The table lists the density and mean nearest-neighbour distance of 21 crystals that contain arsenic, calculated with CHGNet 0.3.0 in the chgnet package. The column of mean atomic mass depends only on the formula of each crystal, not on the calculations.

| crystal | structure | density (g/cm³) | mean atomic mass (u) | mean nearest-neighbour distance (Å) |
|---|---|---|---|---|
| SrAgAs | P6_3/mmc | 5.92 | 90.14 | 2.88 |
| InAs | rock salt | 6.67 | 94.87 | 2.87 |
| CeAsS | P4/nmm | 6.25 | 82.37 | 2.83 |
| CaAgAs | P6_3/mmc | 5.42 | 74.29 | 2.82 |
| AlIn2Sb2As | Pm | 5.02 | 95.84 | 2.66 |
| BaRu2As2 | I4/mmm | 7.41 | 97.86 | 2.65 |
| WAs2 | C2/m | 10.58 | 111.23 | 2.59 |
| Ga2SbAs | R3m | 5.22 | 84.03 | 2.55 |
| AlGaSbAs | P3m1 | 4.62 | 73.35 | 2.55 |
| AlGa2SbAs2 | Imm2 | 4.73 | 73.01 | 2.52 |
| Al5GaSb2As4 | P1 | 4.07 | 62.32 | 2.51 |
| GaAl3As4 | P-43m | 3.96 | 56.29 | 2.48 |
| Al8Sb4AsP3 | R3m | 3.63 | 54.42 | 2.46 |
| Al2AsP | P3m1 | 3.02 | 39.96 | 2.41 |
| Al3As2P | Imm2 | 3.22 | 43.63 | 2.41 |
| Al4GaAs2P3 | Imm2 | 3.20 | 42.04 | 2.40 |
| Ga4AsN3 | P-43m | 5.56 | 49.48 | 2.10 |
| BAs | wurtzite | 5.06 | 42.87 | 2.09 |
| La2TaAsO8 | Cm | 6.91 | 55.14 | 1.99 |
| FeAsO3 | R3m | 4.32 | 35.75 | 1.87 |
| Cd2As2O7 | C2/m | 5.08 | 44.24 | 1.82 |

Of the crystals listed, SrAgAs has the largest mean nearest-neighbour distance (2.88 Å) and Cd2As2O7 the smallest (1.82 Å). In general, the mean atomic mass is higher where the mean nearest-neighbour distance is larger.

Although Al2AsP has a larger mean nearest-neighbour distance than La2TaAsO8 (2.41 Å and 1.99 Å), its mean atomic mass of 39.96 u is lower than the 55.14 u of La2TaAsO8. Although their mean nearest-neighbour distance is almost equal, 2.59 Å for WAs2 and 2.55 Å for AlGaSbAs, the two differ clearly in mean atomic mass: 111.23 u against 73.35 u.